Computed surface energy, mean nearest-neighbour distance, work function and density of states near the Fermi level of films that contain carbon

Here I collect 11 films that contain carbon and give their surface energy, mean nearest-neighbour distance, work function and density of states near the Fermi level, each calculated with PBE using the unnamed code.

```
crystal,crystal structure,film,surface energy (J/m²),mean nearest-neighbour distance (Å),work function (eV),DOS within 0.2 eV of the Fermi level (states/eV per atom)
Hf2TiCN2(001),I4/mmm,13.7 Å,1.0,2.19,2.396,0.293
Hf3CN2(110),I4/mmm,11.4 Å,1.6,2.23,2.575,0.249
Ti2AlC(11-20),P6_3/mmc,6.1 Å,2.4,2.21,3.348,0.766
HfC(110),rock salt,9.9 Å,3.6,2.23,3.524,0.310
TiTaAlC(11-20),P-3m1,7.7 Å,2.6,2.26,3.543,0.625
ZrHfCN(100),Pmn2_1,6.4 Å,2.6,2.14,3.554,0.527
NbC(10-10),NiAs type,5.4 Å,2.4,2.15,3.750,0.458
Ta6SiC5(100),C2/m,9.7 Å,3.1,2.17,3.913,0.374
TaVC2(10-10),R-3m,5.3 Å,3.2,1.97,4.279,0.490
MoSiC2(11-20),P6_3mc,7.8 Å,1.8,1.89,4.575,0.503
Zr3Ta2C5(100),R-3m,5.6 Å,4.0,2.08,4.671,0.864
```

The mean nearest-neighbour distance ranges from 1.89 Å for MoSiC2(11-20) to 2.26 Å for TiTaAlC(11-20). As a tendency, the work function falls as the mean nearest-neighbour distance rises in this table. TiTaAlC(11-20) and Hf2TiCN2(001) go against this: with 2.26 Å against 2.19 Å, TiTaAlC(11-20) has the larger mean nearest-neighbour distance, while its work function (3.543 eV) is larger than that of Hf2TiCN2(001) (2.396 eV). The same kind of exception occurs with Ta6SiC5(100) and ZrHfCN(100). Although Ta6SiC5(100) has a larger mean nearest-neighbour distance (2.17 Å, versus 2.14 Å for ZrHfCN(100)), its work function is larger, namely 3.913 eV versus 3.554 eV.